## Table of ionisation energy, minimum direct gap, electron affinity and mean nearest-neighbour distance for films with (001) faces

Listed below are the calculated ionisation energy, minimum direct gap, electron affinity and mean nearest-neighbour distance of 6 films with (001) faces. The calculations were done with PBE+D3(BJ) in CP2K.

| crystal | crystal structure | film | ionisation energy (eV) | minimum direct gap (eV) | electron affinity (eV) | mean nearest-neighbour distance (Å) |
|---|---|---|---|---|---|---|
| SrCuO2(001) | Cmcm | 3.9 Å | 4.2 | 0.55 | 3.8 | 2.002 |
| SrS(001) | rock salt | 14.9 Å | 4.5 | 2.85 | 1.7 | 2.989 |
| MgO(001) | rock salt | 12.7 Å | 5.2 | 3.71 | 1.5 | 2.125 |
| CsGaS2(001) | C2/c | 8.3 Å | 5.2 | 2.56 | 2.7 | 2.554 |
| TeO2(001) | P4_32_12 | 7.4 Å | 6.4 | 2.81 | 3.6 | 1.964 |
| AlInO3(001) | C2/m | 11.7 Å | 6.5 | 0.92 | 5.6 | 1.842 |

In most cases, a larger minimum direct gap goes together with a smaller electron affinity. The trend does not hold for TeO2(001) and CsGaS2(001). Although TeO2(001) has the larger minimum direct gap of the two (2.81 eV against 2.56 eV), its electron affinity is larger than that of CsGaS2(001) (3.6 eV against 2.7 eV).